Table of crystals of space group P4/nmm with band gaps

The following table holds band gaps of 13 crystals of space group P4/nmm, as computed with HSE06@PBE in GPAW. We take structures that were relaxed beforehand with rev-vdW-DF2, not with the method of these calculations. The mean atomic mass is not a calculated result. It follows directly from the formula.

<table>
<tr><th>crystal</th><th>mean atomic mass (u)</th><th>band gap (eV)</th></tr>
<tr><td>BaGeCl4</td><td>58.63</td><td>3.96</td></tr>
<tr><td>ZnPtO2</td><td>73.11</td><td>2.15</td></tr>
<tr><td>MgCdO2</td><td>42.18</td><td>2.05</td></tr>
<tr><td>GeSnF4</td><td>44.56</td><td>3.75</td></tr>
<tr><td>Pb2TeSe</td><td>155.24</td><td>0.69</td></tr>
<tr><td>MgPbO2</td><td>65.88</td><td>2.81</td></tr>
<tr><td>PbBrF</td><td>102.03</td><td>3.45</td></tr>
<tr><td>MgSnO2</td><td>43.75</td><td>2.77</td></tr>
<tr><td>CdPbO2</td><td>87.90</td><td>2.35</td></tr>
<tr><td>BaSnO2</td><td>72.01</td><td>2.51</td></tr>
<tr><td>SrGeCl4</td><td>50.34</td><td>4.11</td></tr>
<tr><td>SrSnF4</td><td>47.05</td><td>4.39</td></tr>
<tr><td>TlF</td><td>111.69</td><td>3.76</td></tr>
</table>

SrSnF4 has the largest band gap in the table, at 4.39 eV, and Pb2TeSe the smallest, at 0.69 eV. Comparing the mean atomic mass with the band gap across the table reveals no clear pattern.